### Computed mean nearest-neighbour distance, effective hole mass and lattice parameter c for crystals of space group P31m that contain selenium

The following table gives the mean nearest-neighbour distance, effective hole mass and lattice parameter c for 6 crystals of space group P31m that contain selenium. Every entry is the result of an r2SCAN calculation performed with the unnamed plane-wave code.

| crystal | mean nearest-neighbour distance (Å) | hole mass (mₑ) | c (Å) |
|---|---|---|---|
| MgCd5SeS5 | 2.5164 | 0.47 | 6.783 |
| Mg3Zn2CdSe3S3 | 2.4235 | 0.40 | 6.592 |
| Cd6Te3SeS2 | 2.6394 | 0.25 | 7.247 |
| ZnCd5SeS5 | 2.4679 | 0.41 | 6.759 |
| Zn2CdHg3Se3S3 | 2.4584 | 0.18 | 6.782 |
| MgZn3Pb2Se6 | 2.5537 | 0.48 | 7.552 |

There is a tendency, though not a strict one, for the lattice parameter c to increase with the mean nearest-neighbour distance. A counterexample: Cd6Te3SeS2 (mean nearest-neighbour distance 2.6394 Å, lattice parameter c 7.247 Å) and MgZn3Pb2Se6 (mean nearest-neighbour distance 2.5537 Å, lattice parameter c 7.552 Å). The mean nearest-neighbour distance of Cd6Te3SeS2 is larger, yet its lattice parameter c is smaller. The mean nearest-neighbour distance ranges from 2.4235 Å for Mg3Zn2CdSe3S3 to 2.6394 Å for Cd6Te3SeS2.